**Notes on maximum atomic spin moment and degree of spin polarisation near the Fermi level in crystals that contain sulfur**

Calculated maximum atomic spin moment and degree of spin polarisation near the Fermi level for 6 crystals that contain sulfur (r2SCAN, the unnamed code). Before these runs the structures were relaxed with a different method, rVV10.

```
crystal    structure  max. spin moment of an atom (μB)  degree of spin polarisation (%)
HfVS4           C2/m                             1.193                            89.39
VSnS4           C2/m                             1.137                            75.41
ReSnSe2S2         Cm                             0.900                            25.34
CrPtS4          P2/m                             2.617                            21.97
CrPS3           C2/m                             2.787                            12.47
MnFeSeS         Pmm2                             2.664                            10.47
```

CrPS3 has the largest maximum atomic spin moment, at 2.787 μB. ReSnSe2S2 has the smallest, at 0.900 μB. There is a general tendency here for a higher degree of spin polarisation near the Fermi level to go with a smaller maximum atomic spin moment. The trend fails for HfVS4 and ReSnSe2S2. Although the degree of spin polarisation near the Fermi level of HfVS4 is higher (89.39 %, against 25.34 %), its maximum atomic spin moment is larger, at 1.193 μB against 0.900 μB.